### Formation energies computed for crystals that contain indium

This table contains calculated values of formation energies for 12 crystals that contain indium. The calculations used PET-OMAD-S and were carried out in UPET 0.3.1. Mean atomic masses are obtained from the formulas, not from the calculations.

| crystal | formation energy (eV/atom) | mean atomic mass (u) |
|---|---|---|
| InAuSn (Amm2) | -0.202 | 143.50 |
| In2Ag3Au3 (P-6m2) | -0.104 | 143.02 |
| In4Au (Ccce) | -0.120 | 131.25 |
| LuIn3 (Cu3Au type) | -0.367 | 129.86 |
| InGe (I-4m2) | 0.162 | 93.72 |
| AlGaIn6P8 (Pm) | -0.248 | 64.59 |
| GaInS2 (P4/mmm) | -0.430 | 62.17 |
| Al3InAs4 (Cm) | -0.357 | 61.93 |
| Al2In3N5 (Cm) | -0.555 | 46.85 |
| InAlN2 (Pmc2_1) | -0.726 | 42.45 |
| Al3Ga2In3N8 (Cm) | -0.647 | 42.31 |
| Al2GaInN4 (Pmm2) | -0.674 | 36.82 |

On the whole, mean atomic mass follows formation energy. Entries with a higher formation energy mostly show a higher mean atomic mass. Compare InGe (formation energy 0.162 eV/atom, mean atomic mass 93.72 u) with InAuSn (formation energy -0.202 eV/atom, mean atomic mass 143.50 u). Here the crystal with the higher formation energy has the lower mean atomic mass.